# Calculated ionisation energy, electron affinity and band gap for films that contain magnesium

Calculated quantities: ionisation energy, electron affinity and band gap. Set: 13 films that contain magnesium. Method: HSE06. Program: the unnamed code. Atomic positions and cell parameters were taken from a preceding PBE relaxation.

\begin{tabular}{lrrrrr}
\hline
crystal & crystal structure & film & ionisation energy (eV) & electron affinity (eV) & band gap (eV) \\
\hline
Mg2SnO4(100) & Pbam & 7.8 Å & 7.66 & 4.5 & 3.207 \\
MgSnO3(11-20) & R-3 & 5.3 Å & 7.91 & 4.4 & 3.495 \\
MgZn3Cd2O6(100) & C2 & 15.2 Å & 6.60 & 4.4 & 2.219 \\
MgCd3O4(010) & Cm & 8.9 Å & 6.58 & 4.4 & 2.216 \\
Mg3Zn4Cd2O9(010) & – & 15 Å, Cd at the surface & 6.03 & 3.8 & 2.269 \\
MgSe(110) & rock salt & 11.7 Å & 5.57 & 3.5 & 2.047 \\
MgZn2O3(010) & Imm2 & 4.9 Å & 6.81 & 3.4 & 3.418 \\
Mg2TiSiO6(0001) & – & 9 Å, Si at the surface & 8.35 & 3.3 & 5.072 \\
Mg2TiGeO6(0001) & – & 9 Å, Ge at the surface & 8.31 & 3.2 & 5.080 \\
Mg2TiSnO6(0001) & – & 9 Å, Sn at the surface & 6.63 & 3.0 & 3.591 \\
Mg2ZnO3(001) & Immm & 4.5 Å & 4.74 & 3.0 & 1.750 \\
MgO(110) & rock salt & 7.5 Å & 5.49 & 2.2 & 3.259 \\
ScAlMgO4(11-20) & R3m & 4.9 Å & 6.40 & 1.7 & 4.700 \\
\hline
\end{tabular}

On the whole, band gap follows ionisation energy. Entries with a higher ionisation energy mostly show a larger band gap. Mg2SnO4(100) and ScAlMgO4(11-20) deviate from this tendency. Mg2SnO4(100) has the higher ionisation energy of the two (7.66 eV against 6.40 eV), yet its band gap is smaller than that of ScAlMgO4(11-20) (3.207 eV against 4.700 eV). The ionisation energy is almost equal for MgZn3Cd2O6(100) (6.60 eV) and Mg2TiSnO6(0001) (6.63 eV). The band gap, however, differs clearly: 2.219 eV against 3.591 eV. For the subset of 3 crystals that contain titanium, the average band gap is 4.581 eV. The complementary subset averages 2.858 eV.